**Crystals that contain aluminium: shear modulus, volume per atom and minimum optical phonon frequency**

Using UPET with PET-MAD-S 1.6, we obtained the shear modulus, volume per atom and minimum optical phonon frequency of 16 crystals that contain aluminium, listed in the table below.

| crystal | shear modulus (GPa) | volume per atom (Å³) | min. optical phonon at Γ (cm⁻¹) |
|---|---|---|---|
| ScAl3N4 (Pm-3m) | 203.4 | 9.141 | 275 |
| YSc3Al2N6 (Cm) | 114.4 | 11.378 | 106 |
| ScAl2GaN4 (P-42m) | 89.1 | 11.636 | 219 |
| AlB6P7 (R3m) | 118.1 | 12.685 | 87 |
| Ti4AlSiN2 (P-6m2) | 115.0 | 12.778 | 117 |
| AlB4P5 (R3m) | 107.1 | 13.124 | 100 |
| AlB5As2P4 (P3m1) | 103.2 | 13.580 | 81 |
| AlGa2AsN2 (C222_1) | 76.0 | 14.301 | 118 |
| Li2AlCuAs2 (R3m) | 29.5 | 17.620 | 76 |
| AlGaAu (half-Heusler) | 27.6 | 18.452 | 150 |
| Al3AsP2 (Imm2) | 45.0 | 21.290 | 116 |
| Al5Ga2As5P2 (R3m) | 42.0 | 22.178 | 40 |
| Al3Ga2SbAs4 (R3m) | 38.2 | 24.020 | 45 |
| AlInAsP (Pmm2) | 34.4 | 24.218 | 83 |
| Zn2Al3InSe8 (C2) | 25.6 | 24.926 | 49 |
| Al7Sb5As2 (R3m) | 30.3 | 27.599 | 32 |

As the shear modulus grows, the volume per atom tends to fall, though not in every case. Al5Ga2As5P2 and Li2AlCuAs2 go against this tendency. Al5Ga2As5P2 has the higher shear modulus (42.0 GPa against 29.5 GPa), yet its volume per atom, 22.178 Å³, is larger than that of Li2AlCuAs2, 17.620 Å³. Averaged over the 3 crystals that contain scandium, the volume per atom is 10.718 Å³. The remaining crystals average 18.982 Å³.